# Degree of spin polarisation near the Fermi level, density of states near the Fermi level and maximum atomic spin moment of crystals that contain iron

The table lists the degree of spin polarisation near the Fermi level, density of states near the Fermi level and maximum atomic spin moment of 7 crystals that contain iron, calculated with PBE in Quantum ESPRESSO. The formula alone fixes the mean atomic mass, so it is not a calculated result.

| crystal | structure | degree of spin polarisation (%) | DOS within 0.2 eV of the Fermi level (states/eV per atom) | max. spin moment of an atom (μB) | mean atomic mass (u) |
|---|---|---|---|---|---|
| FeCo4 | I4/mmm | 66 | 0.9 | 2.6 | 58.32 |
| FePtIr6 | P4/mmm | 21 | 1.2 | 2.7 | 175.53 |
| Fe2CoPt | R3m | 60 | 0.9 | 2.9 | 91.43 |
| AlFeAsN | P3m1 | 49 | 0.8 | 3.0 | 42.94 |
| ZrFe2 | cubic Laves | 12 | 0.7 | 2.0 | 67.64 |
| LuCrFeO4 | R3m | 56 | 0.6 | 3.4 | 49.54 |
| FePdIr6 | P4/mmm | 28 | 1.3 | 2.6 | 164.45 |

Crystals with a higher density of states near the Fermi level mostly have a higher mean atomic mass as well. Compare FeCo4 with ZrFe2: FeCo4 has the higher density of states near the Fermi level (0.9 states/eV per atom versus 0.7 states/eV per atom) but the lower mean atomic mass (58.32 u versus 67.64 u). LuCrFeO4 shows the lowest density of states near the Fermi level, 0.6 states/eV per atom, and FePdIr6 the highest, 1.3 states/eV per atom.